Here we turn to 11 crystals of space group Pmm2. Their formation energy and transverse speed of sound, as calculated with MACE-MPA-0+D3(BJ) in MACE, are listed in the table that follows.

\begin{tabular}{lrr}
\hline
crystal & formation energy (eV/atom) & transverse speed of sound (km/s) \\
\hline
Al2In2Bi3P & 0.0347 & 1.496 \\
Ga2In2Sb3As & -0.0959 & 1.933 \\
Al2In2Sb3P & -0.1155 & 2.121 \\
Al2In2As3P & -0.3076 & 2.482 \\
ZrHfSeO3 & -2.9256 & 2.506 \\
Al2Ga4Sb3P3 & -0.2341 & 2.731 \\
Zn2Cd2GeSnO8 & -1.5770 & 2.756 \\
SrZr2PbO6 & -3.0410 & 2.954 \\
SrSn2PbO6 & -2.0521 & 3.198 \\
Li2TaNbO6 & -2.7012 & 3.390 \\
Ca2ScNbO6 & -3.1892 & 3.531 \\
\hline
\end{tabular}

- In the table, Ca2ScNbO6 has the highest transverse speed of sound and Al2In2Bi3P the lowest, with values of 3.531 km/s and 1.496 km/s respectively.
- In most cases, a crystal with a higher transverse speed of sound has a lower formation energy, though this should be read as a tendency rather than a strict rule.
- Zn2Cd2GeSnO8 is one case that doesn't fit. Its transverse speed of sound of 2.756 km/s is higher than the 2.506 km/s of ZrHfSeO3. Its formation energy of −1.5770 eV/atom is higher than the −2.9256 eV/atom of ZrHfSeO3.
- Compare Al2Ga4Sb3P3 with Zn2Cd2GeSnO8: their transverse speed of sound is almost the same, 2.731 km/s against 2.756 km/s, while their formation energy stands well apart, −0.2341 eV/atom against −1.5770 eV/atom.
- In the series Al2In2As3P 2.482 km/s, Al2In2Sb3P 2.121 km/s, Al2In2Bi3P 1.496 km/s, only one element changes, moving down a group of the periodic table, and the transverse speed of sound falls at every step.